We start from a table of 6 films with (001) faces that contain silicon. The columns give the minimum direct gap and ionisation energy, which were obtained from PBEsol calculations run in VASP 6.6.1. The atomic positions and cell shapes were taken from a relaxation with PBE.

| crystal | crystal structure | film | minimum direct gap (eV) | ionisation energy (eV) |
|---|---|---|---|---|
| SiGeO4(001) | P2_1/c | 9.4 Å | 2.5 | 7.192 |
| Si2SnO6(001) | C2/c | 10.2 Å | 1.4 | 7.315 |
| Si3Ge(001) | Cmcm | 7.8 Å, H-capped | 1.1 | 4.663 |
| SiGe(001) | Pmma | 11.2 Å, H-capped | 1.1 | 4.785 |
| SiGe4(001) | C2/m | 16.5 Å, H-capped | 0.8 | 4.556 |
| Si(001) | Cmcm | 19.1 Å, H-capped | 0.5 | 4.380 |

Now compare minimum direct gap with ionisation energy. On the whole, the crystals with a larger minimum direct gap are also the ones whose ionisation energy is higher. Compare SiGeO4(001) and Si2SnO6(001). SiGeO4(001) has the larger minimum direct gap, 2.5 eV against 1.4 eV. But its ionisation energy, 7.192 eV, is lower than the 7.315 eV of Si2SnO6(001). The largest minimum direct gap in the table belongs to SiGeO4(001) (2.5 eV). The smallest belongs to Si(001) (0.5 eV).